Density of states near the Fermi level and work function of films that contain tellurium

For 10 films that contain tellurium, the table gives density of states near the Fermi level and work function as calculated with r2SCAN in VASP. The structures were relaxed beforehand with PBEsol.

| crystal | crystal structure | film | DOS within 0.2 eV of the Fermi level (states/eV per atom) | work function (eV) |
|---|---|---|---|---|
| SbTe2I(001) | Pmma | 11.3 Å | 0.2 | 5.065 |
| Sc9In7Tl2Te18(10-10) | – | 11 Å, Tl at the surface | 0.3 | 3.619 |
| In5TlTe3(110) | – | 12 Å, Tl at the surface | 0.3 | 4.160 |
| GaIn4Te5(100) | C2/m | 18.6 Å | 0.4 | 4.424 |
| TaReTe2S2(110) | Imm2 | 10.2 Å | 0.4 | 4.723 |
| Gd10Y5Au3Te12(001) | – | 9 Å, Gd at the surface | 0.5 | 2.924 |
| LaTe(001) | rock salt | 9.6 Å | 0.5 | 2.562 |
| GeSb2Te4(10-11) | R-3m | 3.7 Å | 0.5 | 4.955 |
| BiSbTe4(010) | C2/m | 6.9 Å | 0.5 | 4.744 |
| IrTe2(010) | C2/m | 6.0 Å | 0.5 | 5.005 |

The work function is largest for SbTe2I(001) and smallest for LaTe(001), at 5.065 eV and 2.562 eV. Sorting by density of states near the Fermi level leaves the work function without any clear pattern. Averaged over the 3 crystals that contain antimony, the work function is 4.921 eV, against 3.917 eV for the others.